## Crystals with the rock-salt structure that contain fluorine: band gaps

Below, the table shows the band gaps of 8 crystals with the rock-salt structure that contain fluorine, as we calculate them with LDA (VWN) in FLEUR. The calculations use crystal structures that we relax beforehand with PBEsol. Unlike the other columns, the mean atomic mass is not a calculated result but follows from the formula.

| crystal | band gap (eV) | mean atomic mass (u) |
|---|---|---|
| LiF | 8.990 | 13.0 |
| NaF | 5.988 | 21.0 |
| KF | 5.904 | 29.0 |
| CuF | 0.000 | 41.3 |
| RbF | 5.398 | 52.2 |
| AgF | 0.000 | 63.4 |
| CsF | 5.205 | 76.0 |
| AuF | 0.000 | 108.0 |

Most crystals follow one pattern here: the higher the mean atomic mass, the smaller the band gap. Compared with CuF, CsF goes against the trend. It has a higher mean atomic mass, 76.0 u instead of 41.3 u, and still its band gap of 5.205 eV is larger than the 0.000 eV of CuF. The series LiF 8.990 eV, NaF 5.988 eV, KF 5.904 eV, RbF 5.398 eV, CsF 5.205 eV replaces one element by the next one down its group, and each step lowers the band gap.

The band gaps here come from LDA (VWN), which usually underestimates them relative to measurement.